**Calculated band gap and effective electron mass of crystals of space group C2/c**

We ran PBEsol calculations in GPAW 26.7.0 on 13 crystals of space group C2/c and collected their band gap and effective electron mass in the table below. Keep in mind that the mean atomic mass is fixed by the formula and is not an output of the calculations.

| crystal | band gap (eV) | mean atomic mass (u) | electron mass (mₑ) |
|---|---|---|---|
| Y2GeO5 | 4.163 | 41.3 | 0.46 |
| SiGeO4 | 4.130 | 27.5 | 0.51 |
| Na3ICl2 | 3.801 | 44.5 | 0.34 |
| CsAlS2 | 3.463 | 56.0 | 0.32 |
| ZnAg2C4S4N4 | 2.995 | 34.2 | 1.23 |
| SnSiO4 | 2.607 | 35.1 | 0.50 |
| RbTiAgO3 | 1.766 | 48.2 | 0.66 |
| Li7TaAs4 | 1.543 | 44.1 | 0.66 |
| Li7NbAs4 | 1.376 | 36.8 | 0.82 |
| Li7VAs4 | 0.905 | 33.3 | 1.54 |
| Zr3HfS8 | 0.787 | 59.1 | 0.71 |
| MnCrCdO4 | 0.576 | 40.5 | 1.62 |
| CrSeO4 | 0.547 | 32.5 | 0.74 |

No crystal in the table has an effective electron mass above that of MnCrCdO4 (1.62 mₑ) or below that of CsAlS2 (0.32 mₑ). The effective electron mass and the band gap mostly move in opposite directions here, with a few crystals out of step. An exception to watch for is ZnAg2C4S4N4. Its effective electron mass of 1.23 mₑ is above the 0.66 mₑ of Li7TaAs4, and still its band gap (2.995 eV) is larger than that of Li7TaAs4 (1.543 eV). Each step down the group in Li7VAs4 1.54 mₑ, Li7NbAs4 0.82 mₑ, Li7TaAs4 0.66 mₑ brings a lower value of the effective electron mass.